**Density and density of states near the Fermi level in crystals that contain carbon**

This table covers 12 crystals that contain carbon. For each, it gives the density and density of states near the Fermi level. We calculated them with SCAN in VASP 6.6.1.

```
crystal,density (g/cm³),DOS within 0.2 eV of the Fermi level (states/eV per atom)
ZrC (P6_3/mmc),5.6,0.081
Si4Ge2PbC3 (I-4m2),5.3,0.092
HfTiCN (R3m),9.7,0.289
Zr4CN3 (Pm-3m),7.1,0.292
Ti4AlInC2 (P-6m2),5.2,0.297
MoSiC2 (P6_3mc),5.3,0.314
HfNbCN (P4/mmm),10.9,0.344
Hf2SnC (P6_3/mmc),11.9,0.349
Nb2CN (P4/mmm),7.9,0.438
Ti4VCN4 (R3m),5.5,0.442
ZrHf2CN (R3m),10.8,0.693
TiCrC (R3m),5.5,0.779
```

Of all crystals here, Hf2SnC has the highest density, with 11.9 g/cm³. At the other end is Ti4AlInC2, with 5.2 g/cm³. The density and the density of states near the Fermi level show no clear relation in this table.